# Calculated change in volume per atom, density of states near the Fermi level and distance to the site's neighbours of zirconium-doped crystals

This table gives change in volume per atom, density of states near the Fermi level and distance to the site's neighbours for 9 zirconium-doped crystals. None of these values are measured. They come from LDA calculations carried out in the unnamed plane-wave code.

| crystal | crystal structure | defect | change in volume (%) | DOS within 0.4 eV of the Fermi level (states/eV per atom) | mean distance to neighbours (Å) |
|---|---|---|---|---|---|
| Hf3TaNb2N6 | P3m1 | Zr-doped, cell of 48 atoms | 0.1 | 0.302 | 2.225 |
| Nb2CN | R-3m | Zr-doped, cell of 28 atoms | 0.8 | 0.332 | 2.234 |
| Ta2Nb4C3 | Cm | Zr-doped, cell of 27 atoms | 1.0 | 0.479 | 2.242 |
| TaNb2C3 | Immm | Zr-doped, +2% biaxial strain in the (001) plane, cell of 30 atoms | 0.5 | 0.345 | 2.275 |
| YTaC2 | R-3m | Zr-doped, cell of 28 atoms | 1.3 | 0.203 | 2.293 |
| TiAlCu2 | Heusler | Zr-doped, cell of 32 atoms | 1.5 | 0.439 | 2.646 |
| NbCr2 | cubic Laves | Zr-doped, cell of 24 atoms | 0.9 | 1.065 | 2.881 |
| Nb3Sb | P4_2/mmc | Zr-doped, −2.4% biaxial strain in the (001) plane, cell of 32 atoms | 0.5 | 0.605 | 3.019 |
| YRu3B2 | Cmmm | Zr-doped, −1.6% biaxial strain in the (10-10) plane, cell of 36 atoms | -0.2 | 0.631 | 3.068 |

The distance to the site's neighbours is largest for Zr-doped YRu3B2 (3.068 Å) and smallest for Zr-doped Hf3TaNb2N6 (2.225 Å). The distance to the site's neighbours and the density of states near the Fermi level tend to go together in this table: a larger distance to the site's neighbours usually comes with a higher density of states near the Fermi level.

The trend does not hold for Zr-doped YTaC2 and Zr-doped Nb2CN. The distance to the site's neighbours is 2.293 Å for Zr-doped YTaC2 and 2.234 Å for Zr-doped Nb2CN, while the density of states near the Fermi level is 0.203 states/eV per atom and 0.332 states/eV per atom respectively, so the density of states near the Fermi level of Zr-doped YTaC2 is lower. The 4 crystals that contain tantalum have a mean distance to the site's neighbours of 2.259 Å, compared with 2.770 Å for the others.